A table of effective electron mass, static permittivity, mean nearest-neighbour distance and refractive index for crystals that contain magnesium

For this exercise we took 14 crystals that contain magnesium and calculated their effective electron mass, static permittivity, mean nearest-neighbour distance and refractive index with r2SCAN+D4, using the unnamed code. The results are in the table.

| crystal | structure | electron mass (mₑ) | static relative permittivity | mean nearest-neighbour distance (Å) | long-wavelength refractive index |
|---|---|---|---|---|---|
| MgZnAlCuTe4 | I-4 | 0.16 | 9.32 | 2.627 | 2.699 |
| MgZnCd2Te4 | Pm | 0.13 | 9.47 | 2.724 | 2.597 |
| Mg6Se5S | P-62m | 0.38 | 14.26 | 2.673 | 2.380 |
| MgAlGaSe4 | I-4 | 0.24 | 7.99 | 2.422 | 2.323 |
| MgZnGaAgS4 | I-4 | 0.22 | 7.93 | 2.336 | 2.296 |
| Mg2GaAgS4 | I-42m | 0.24 | 7.24 | 2.352 | 2.186 |
| KMg2InS4 | I-42m | 0.28 | 7.56 | 2.531 | 2.047 |
| LiMg2InS4 | I-42m | 0.34 | 6.78 | 2.439 | 2.041 |
| MgZnIn4O8 | F-43m | 0.24 | 9.60 | 2.064 | 1.983 |
| MgGaInO4 | Imma | 0.29 | 9.81 | 2.015 | 1.890 |
| Ca2MgO3 | P-3m1 | 0.68 | 13.48 | 2.279 | 1.858 |
| Mg2ZnO3 | P-3m1 | 0.34 | 13.23 | 2.099 | 1.857 |
| MgO | wurtzite | 0.37 | 5.72 | 1.966 | 1.678 |
| MgZnF4 | I4_1md | 0.51 | 6.23 | 1.989 | 1.474 |

When we sorted the crystals by mean nearest-neighbour distance, the refractive index mostly rose along with it: where the mean nearest-neighbour distance was larger, the refractive index was usually higher too. The trend breaks for LiMg2InS4 and MgZnGaAgS4. Although the mean nearest-neighbour distance of LiMg2InS4 is larger (2.439 Å, compared with 2.336 Å for MgZnGaAgS4), the refractive index of LiMg2InS4 is lower (2.041, compared with 2.296). The tendency did not hold for KMg2InS4 and MgAlGaSe4 either. Although KMg2InS4 had a larger mean nearest-neighbour distance (2.531 Å, compared with 2.422 Å for MgAlGaSe4), its refractive index (2.047) was lower than that of MgAlGaSe4 (2.323). The mean refractive index was 1.853 for the 5 crystals that contain oxygen and 2.227 for all the others. The highest refractive index in the table belonged to MgZnAlCuTe4, with 2.699, and the lowest to MgZnF4, with 1.474.